## Shear modulus and mean nearest-neighbour distance of crystals that contain arsenic

Below are 10 crystals that contain arsenic with their shear modulus and mean nearest-neighbour distance. All values were calculated with GFN1-xTB using tblite.

| crystal | structure | shear modulus (GPa) | mean nearest-neighbour distance (Å) |
|---|---|---|---|
| BAs | zinc blende | 129.04 | 2.039 |
| Al4As3P | R3m | 30.14 | 2.399 |
| Ga7As5P2 | R3m | 32.32 | 2.470 |
| Ga3AsP2 | P3m1 | 35.78 | 2.448 |
| Al5InAs2P4 | P1 | 30.23 | 2.400 |
| Ga5InAs3P3 | P31m | 32.79 | 2.449 |
| Ga5As4P | I-4 | 30.31 | 2.472 |
| Ga7As2P5 | R3m | 35.22 | 2.447 |
| Al2In3AsP4 | Cm | 27.57 | 2.440 |
| GaInAsP | Pmn2_1 | 27.74 | 2.462 |

Sorting by shear modulus does not bring the mean nearest-neighbour distance into any clear order. Of all the entries, BAs has the highest shear modulus, at 129.04 GPa. The lowest shear modulus, 27.57 GPa, is found for Al2In3AsP4.